The table below lists the volume per atom and formation energy of 12 crystals that contain copper, as they were calculated with PET-MAD-S 1.6 in UPET. The mean atomic mass listed in the table followed from the formula alone, not from the calculations. Not all of these crystals were necessarily possible to make. The calculations did not decide this, and some existed only on paper.

| crystal | structure | volume per atom (Å³) | formation energy (eV/atom) | mean atomic mass (u) |
|---|---|---|---|---|
| LiCuHgPbTe4 | I-4 | 32.544 | -0.35 | 124 |
| In5Cu2Sn | P4mm | 21.715 | 0.08 | 102 |
| CuAgSn2 | Pmm2 | 21.232 | 0.23 | 102 |
| KCuAgI3 | Pmm2 | 33.614 | -0.83 | 99 |
| Cu2AgSn | P3m1 | 15.797 | 0.13 | 88 |
| InCu7 | Fm-3m | 12.694 | 0.05 | 70 |
| AlCuSn | Fmmm | 17.471 | 0.12 | 70 |
| Cu3SbP | P-6m2 | 18.692 | 0.17 | 69 |
| Al8Cu2PtIr | P422 | 15.253 | -0.46 | 61 |
| Cu3Si | I4/mmm | 11.609 | -0.04 | 55 |
| Al2Cu | I4/mcm | 14.487 | -0.16 | 39 |
| MgAl2Cu | Cmcm | 16.183 | -0.18 | 35 |

As a tendency, the volume per atom increased along with the mean atomic mass across the table. An exception was found in InCu7 and MgAl2Cu. Although the mean atomic mass was higher for InCu7 (70 u) than for MgAl2Cu (35 u), the volume per atom of InCu7 was smaller: 12.694 Å³ against 16.183 Å³. Among the crystals of the table, KCuAgI3 had the largest volume per atom, at 33.614 Å³, and Cu3Si the smallest, at 11.609 Å³.